**The substitution energy and change in volume per atom of point defects in crystals that contain mercury**

This table lists the substitution energy and change in volume per atom of 13 point defects in crystals that contain mercury. All values were calculated with PBEsol in the unnamed plane-wave code.

| crystal | crystal structure | defect | substitution energy (eV) | change in volume (%) |
|---|---|---|---|---|
| MgHgTeSe | R3m | Sb-doped, cell of 28 atoms | 2.221 | 0.9 |
| ZnHgS2 | P3m1 | As-doped, cell of 36 atoms | 1.614 | 0.5 |
| Zn4Hg2Te3Se3 | P3m1 | Sb-doped, cell of 36 atoms | 1.012 | −0.5 |
| Cu2HgSnTe4 | I-42m | Bi-doped, cell of 32 atoms | 0.930 | 2.1 |
| LaHg | P4/mmm | Al-doped, +3% biaxial strain in the (001) plane, cell of 32 atoms | 0.507 | −0.3 |
| Li4MgHg2Ge | R3m | Pb-doped, cell of 32 atoms | 0.445 | 1.6 |
| KHgAs | P6_3/mmc | Al-doped, cell of 24 atoms | 0.323 | −0.4 |
| Cd3Hg3Te4Se2 | Cm | Cl-doped, cell of 24 atoms | 0.139 | 2.5 |
| Ag2HgSnSe2S2 | C2 | Br-doped, cell of 32 atoms | 0.084 | 2.2 |
| Zn2HgTe2Se | Cm | Ga-doped, +4.5% biaxial strain in the (10-10) plane, cell of 24 atoms | 0.080 | −0.5 |
| MgCd2Hg2Te5 | I-4m2 | Se-doped, cell of 30 atoms | −0.065 | −1.2 |
| CuAgHgSiSe4 | I-4 | In-doped, cell of 32 atoms | −0.155 | 0.6 |
| Ag2HgSnTe2Se2 | Fmm2 | Cd-doped, cell of 32 atoms | −0.546 | −0.1 |

- In this set, Cl-doped Cd3Hg3Te4Se2 has the largest change in volume per atom: 2.5 %. Se-doped MgCd2Hg2Te5 lies at the other end, with −1.2 %.
- In this table, knowing the change in volume per atom of a crystal tells you little about its substitution energy. The two are not clearly linked.
- In this table, 3 crystals contain tin. Their mean change in volume per atom is 1.4 %. The remaining crystals average 0.3 %.